The table lists the surface energy and mean nearest-neighbour distance of 14 films with (010) faces that contain germanium, calculated with PET-MAD-S 1.6 in UPET 0.3.1.

```
crystal,crystal structure,film,surface energy (J/m²),mean nearest-neighbour distance (Å)
Sc2Ge2Te3Se2(010),Cm,5.7 Å,0.170,2.68
HfTiGe2(010),Amm2,3.8 Å,1.652,2.64
ZrTiSiGe(010),P2_1/m,5.6 Å,1.779,2.55
Mo2Si3Ge(010),Amm2,6.8 Å,2.011,2.55
WMoSi3Ge(010),Amm2,9.2 Å,1.973,2.54
W2MoSi5Ge(010),Cm,4.6 Å,2.132,2.53
PdPtGe2(010),Pmn2_1,17.2 Å,1.369,2.49
PdGe(010),Pnma,5.4 Å,1.158,2.48
Pt2SiGe(010),Pmc2_1,18.1 Å,1.780,2.42
CoNiGe2(010),Pmc2_1,5.9 Å,2.077,2.28
Si2Ge3Sn2C(010),Cm,3.9 Å,0.571,2.21
Si3Ge5C2(010),Cm,7.3 Å,1.120,2.09
Si3GeSnC3(010),Cm,3.4 Å,1.634,1.91
SiGeO4(010),Cmmm,15.3 Å,1.257,1.80
```

We saw no clear link between the mean nearest-neighbour distance and the surface energy of these crystals. Of all entries, the mean nearest-neighbour distance was largest for Sc2Ge2Te3Se2(010) (2.68 Å) and smallest for SiGeO4(010) (1.80 Å).